Table of density and volume per atom for elemental crystals

For 10 elemental crystals, the density and volume per atom given below were calculated with revPBE+D4 using the unnamed plane-wave code.

| crystal | density (g/cm³) | volume per atom (Å³) |
|---|---|---|
| Ru (hcp) | 12.44 | 13.5 |
| Pd (fcc) | 11.88 | 14.9 |
| Pd (bcc) | 11.78 | 15.0 |
| Cu (fcc) | 9.40 | 11.2 |
| Nb (fcc) | 8.35 | 18.5 |
| In (hcp) | 7.25 | 26.3 |
| V (bcc) | 6.39 | 13.2 |
| Sn (diamond) | 5.56 | 35.4 |
| Ge (diamond) | 5.26 | 22.9 |
| C (P6_3/mmc) | 3.57 | 5.6 |

The volume per atom ranges from 5.6 Å³ for C to 35.4 Å³ for Sn. Volume per atom and density are not clearly related in these crystals. In g/cm³, density equals 1.6605 times the mean atomic mass in u divided by the volume per atom in Å³.